Refractive index at 589 nm and refractive index at 193 nm for a set of crystals of space group Pm

We calculated refractive index at 589 nm and refractive index at 193 nm for 6 crystals of space group Pm with TASK. VASP was used for all runs. The results are listed below. The geometries used here come from a prior r2SCAN relaxation.

| crystal | refractive index at 589 nm | refractive index at 193 nm |
|---|---|---|
| AlGa4In3Sb8 | 3.8 | 1.20 |
| Si3Sn3P8 | 3.7 | 1.74 |
| AlGa4In3As8 | 3.3 | 1.96 |
| AlGa4In3P8 | 3.0 | 2.10 |
| Si3Sn3N8 | 2.1 | 2.18 |
| AlGa4In3N8 | 2.4 | 2.43 |

The refractive index at 589 nm and the refractive index at 193 nm tend to move in opposite directions in this table. AlGa4In3N8 and Si3Sn3N8 go against this tendency. AlGa4In3N8 has the higher refractive index at 589 nm of the two (2.4 against 2.1). Yet its refractive index at 193 nm is higher: 2.43 against 2.18. Down the group, with only one element changed, the refractive index at 589 nm rises steadily: AlGa4In3N8 2.4, AlGa4In3P8 3.0, AlGa4In3As8 3.3, AlGa4In3Sb8 3.8. Calculations of this kind do not show whether all of these crystals can be made. Some exist only on paper.